Table of band gaps for crystals that contain germanium

Here we collect the band gaps of 13 crystals that contain germanium. The values come from calculations with PBE, run in GPAW with local orbitals. The mean atomic mass is not a calculated result. It follows from the formula.

```
crystal              band gap (eV)  mean atomic mass (u)
Si6Ge2SnC3 (Cm)               0.00                    39
GeSe2 (I-42d)                 1.63                    77
Ge2TeS (P4/mmm)               0.00                    76
SiGeO4 (Fmmm)                 3.81                    27
GeSn2Te2Se (P2_1/m)           0.27                   107
GeSnPb4C2 (P3m1)              0.00                   131
GePb2C (P6_3mc)               0.00                   125
SiGe3 (P6_3mc)                0.17                    61
SiGeO4 (F-43m)                3.72                    27
ZnGeO3 (Ibam)                 2.29                    37
GeSnSe2 (R3m)                 0.33                    87
Ge3SnPb2 (I-4m2)              0.00                   125
GeSnO4 (P2_1/c)               0.52                    43
```

In most cases, a larger band gap comes with a lower mean atomic mass. GeSnSe2 and Si6Ge2SnC3 break the pattern. The band gap is 0.33 eV for GeSnSe2 and 0.00 eV for Si6Ge2SnC3. The mean atomic mass is 87 u for GeSnSe2 and 39 u for Si6Ge2SnC3, so that of GeSnSe2 is higher. GeSn2Te2Se and Ge2TeS also break the trend. GeSn2Te2Se has the larger band gap, 0.27 eV compared with 0.00 eV. But its mean atomic mass, 107 u, is higher than the 76 u of Ge2TeS. The 4 crystals that contain oxygen have a mean band gap of 2.58 eV. The others have a mean of 0.27 eV.